Calculated band gap, surface energy and density of states near the Fermi level for films with (010) faces that contain aluminium

This brief covers 6 films with (010) faces that contain aluminium. For each, it gives band gap, surface energy and density of states near the Fermi level. The values come from LDA calculations run in VASP.

```
crystal        crystal structure    film  band gap (eV)  surface energy (J/m²)  DOS within 0.2 eV of the Fermi level (states/eV per atom)
Ti3AlCu2(010)               Pmmn   8.3 Å            0.0                   2.25                                                        1.0
TiTaAl4(010)                Amm2   3.9 Å            0.0                   2.07                                                        0.7
AlCoNiAs(010)             Pmc2_1   5.7 Å            0.0                   2.42                                                        0.7
TiAl2(010)                  Cmmm   6.0 Å            0.0                   1.82                                                        0.4
Al5Cu2(010)                  P-1  11.3 Å            0.0                   1.18                                                        0.4
AlCu(010)                   C2/m   8.0 Å            0.0                   1.50                                                        0.3
```

The trend is positive. A higher surface energy usually comes with a higher density of states near the Fermi level. The trend fails for AlCoNiAs(010) and Ti3AlCu2(010). By surface energy, AlCoNiAs(010) is ahead: 2.42 J/m² against 2.25 J/m². By density of states near the Fermi level, the result is lower for AlCoNiAs(010): 0.7 states/eV per atom against 1.0 states/eV per atom. AlCoNiAs(010) has the highest surface energy in the table: 2.42 J/m². Al5Cu2(010) has the lowest: 1.18 J/m². The 3 crystals that contain copper have a mean surface energy of 1.64 J/m². The others average 2.10 J/m².